Calculated density and volume per atom are given for 8 crystals of space group Imma. The calculations used PBEsol and were run in the unnamed plane-wave code.

```
crystal    density (g/cm³)  volume per atom (Å³)
ZrTaW               13.586                  18.6
Ti2CdSi              6.162                  15.9
TiCoCu               7.650                  12.3
ZnCdSb2O7            6.691                  12.0
BaHfCr2O7            6.860                  11.7
CaRuO3               5.597                  11.2
MgAlGaO4             4.399                  10.0
Si2GeN4              4.960                   8.8
```

Crystals with a higher density tend to have a larger volume per atom as well, though not in every case. BaHfCr2O7 and Ti2CdSi do not follow this tendency. BaHfCr2O7 has the higher density (6.860 g/cm³ against 6.162 g/cm³), but its volume per atom (11.7 Å³) is smaller than that of Ti2CdSi (15.9 Å³). Dividing the mean atomic mass (u) by the volume per atom (Å³) and multiplying by 1.6605 gives the density in g/cm³. At the upper end of the volume per atom range is ZrTaW with 18.6 Å³. At the lower end is Si2GeN4 with 8.8 Å³. Calculations of this type do not show that all of these crystals can be made. Some have not been made and exist only on paper.